# Results for films with (100) faces that contain oxygen: ionisation energy and surface energy

For 9 films with (100) faces that contain oxygen, the table shows ionisation energy and surface energy. These are results of PBEsol calculations run in VASP.

```
crystal         crystal structure    film  ionisation energy (eV)  surface energy (J/m²)
NbPO5(100)                 P4/nmm   6.5 Å                    8.06                   1.13
SnSiO4(100)               P-42_1m   4.5 Å                    7.98                   0.58
TiWO5(100)                 Pmn2_1   5.7 Å                    7.06                   0.68
VSnO4(100)                   Cmmm   6.5 Å                    6.56                   0.78
Nb2O5(100)                   C2/m  19.3 Å                    5.79                   0.72
Sr2ZrHfO6(100)               I4/m   5.7 Å                    5.32                   1.13
TaCrO4(100)                Pmn2_1   7.6 Å                    5.32                   1.45
MgZnO2(100)                  Pmmn   6.0 Å                    4.91                   1.87
HfO2(100)                  Pca2_1  10.5 Å                    3.93                   2.86
```

A higher ionisation energy tends to go with a lower surface energy, though not in every case. One exception: NbPO5(100) has a higher ionisation energy than Nb2O5(100), 8.06 eV against 5.79 eV, but a higher surface energy, 1.13 J/m² against 0.72 J/m². The lowest surface energy is that of SnSiO4(100), 0.58 J/m². The highest is that of HfO2(100), 2.86 J/m².